I ran rev-vdW-DF2 calculations in VASP for 6 crystals of space group I-4m2 that contain germanium and collected their lattice parameter a and density in the table below. Mean atomic masses are taken from the formulas, not from the calculations.

| crystal | a (Å) | mean atomic mass (u) | density (g/cm³) |
|---|---|---|---|
| SiGe5 | 4.0148 | 65.21 | 4.756 |
| GeSb2Te4 | 6.0897 | 118.08 | 6.162 |
| GeBi2Te4 | 6.2063 | 143.00 | 7.087 |
| GeSb2S4 | 5.4731 | 63.48 | 4.559 |
| GeSb2Se4 | 5.7138 | 90.29 | 5.714 |
| Sc2GeTe4 | 5.8818 | 96.13 | 5.547 |

Mean atomic mass and lattice parameter a broadly move together. Most crystals with a higher mean atomic mass also have a larger lattice parameter a. Not every crystal fits. Compared with GeSb2S4, SiGe5 has a higher mean atomic mass (65.21 u versus 63.48 u) but a smaller lattice parameter a (4.0148 Å versus 5.4731 Å).

I split the table into the 3 crystals that contain tellurium and the remainder. The mean lattice parameter a is 6.0593 Å in the first group and 5.0672 Å in the second. I see a steady increase of the lattice parameter a in GeSb2S4 5.4731 Å, GeSb2Se4 5.7138 Å, GeSb2Te4 6.0897 Å, where one element moves down its group from one crystal to the next. GeBi2Te4 has the largest lattice parameter a in the table, at 6.2063 Å, and SiGe5 the smallest lattice parameter a, at 4.0148 Å.